### Mean nearest-neighbour distance and band gap of crystals of space group P-43m

We ran revPBE+D3 calculations in SIESTA 5.4.2 for 6 crystals of space group P-43m. The table shows the resulting mean nearest-neighbour distance and band gap.

| crystal | mean nearest-neighbour distance (Å) | band gap (eV) |
|---|---|---|
| GaIn3Sb4 | 2.770 | 0.00 |
| GaIn3As4 | 2.578 | 0.00 |
| ZnHg3Se4 | 2.518 | 0.00 |
| Zn3HgSe4 | 2.470 | 0.97 |
| Ga4SbP3 | 2.440 | 0.51 |
| Ga4AsP3 | 2.401 | 1.37 |

As a rule, a larger band gap comes with a smaller mean nearest-neighbour distance. There may be exceptions. Not all crystals follow it. Zn3HgSe4 has a larger band gap than Ga4SbP3, 0.97 eV versus 0.51 eV. Its mean nearest-neighbour distance, however, is larger: 2.470 Å versus 2.440 Å. The mean nearest-neighbour distance spans from 2.401 Å for Ga4AsP3 to 2.770 Å for GaIn3Sb4.